**Crystals that contain carbon compared by net spin moment per atom and density of states near the Fermi level**

Using VASP at the TPSS level, the net spin moment per atom and density of states near the Fermi level were obtained for 6 crystals that contain carbon. They are listed below. Before these calculations, the structures were relaxed with PBEsol.

```json
[
  {"crystal": "Cr4CN3", "structure": "Cmmm", "net moment per atom (μB)": 0.9, "DOS within 0.2 eV of the Fermi level (states/eV per atom)": 0.7},
  {"crystal": "Ta2CrC3", "structure": "Immm", "net moment per atom (μB)": 0.4, "DOS within 0.2 eV of the Fermi level (states/eV per atom)": 0.3},
  {"crystal": "ZnCo3C", "structure": "Pm-3m", "net moment per atom (μB)": 0.2, "DOS within 0.2 eV of the Fermi level (states/eV per atom)": 0.6},
  {"crystal": "MgCo3C", "structure": "Pm-3m", "net moment per atom (μB)": 0.2, "DOS within 0.2 eV of the Fermi level (states/eV per atom)": 0.5},
  {"crystal": "TiVCN", "structure": "P3m1", "net moment per atom (μB)": 0.2, "DOS within 0.2 eV of the Fermi level (states/eV per atom)": 0.8},
  {"crystal": "TiSi2SnC2", "structure": "P3m1", "net moment per atom (μB)": 0.1, "DOS within 0.2 eV of the Fermi level (states/eV per atom)": 0.4}
]
```

Of all the entries, Cr4CN3 has the largest net spin moment per atom, at 0.9 μB. The smallest is that of TiSi2SnC2, at 0.1 μB. No clear link between the density of states near the Fermi level and the net spin moment per atom can be seen here.